For 7 crystals of space group P3m1 that contain lead, the table gives volume per atom, density and density of states near the Fermi level as calculated with PBE in VASP 6.6.1.

```
crystal	volume per atom (Å³)	density (g/cm³)	DOS within 0.2 eV of the Fermi level (states/eV per atom)
Si2Pb	27.01	5.40	0.1
SiSn2Pb5	38.64	6.99	0.3
Si3Pb	24.99	4.84	0.2
SiGe2Pb3	32.65	6.74	0.2
Ge3Pb	28.71	6.15	0.2
K2Pb2CS	29.65	5.01	0.8
Ge7Pb	26.04	5.71	0.2
```

Of the crystals in the table, SiSn2Pb5 has the highest density, 6.99 g/cm³, and Si3Pb the lowest density, 4.84 g/cm³. Crystals with a higher density mostly have a larger volume per atom as well, though not without exceptions.

Ge7Pb runs against this: its density is higher than that of K2Pb2CS (5.71 g/cm³ against 5.01 g/cm³), yet its volume per atom, 26.04 Å³, is smaller than the 29.65 Å³ of K2Pb2CS. Formula used: density = mean atomic mass / volume per atom, times 1.6605 to convert from u/Å³ to g/cm³.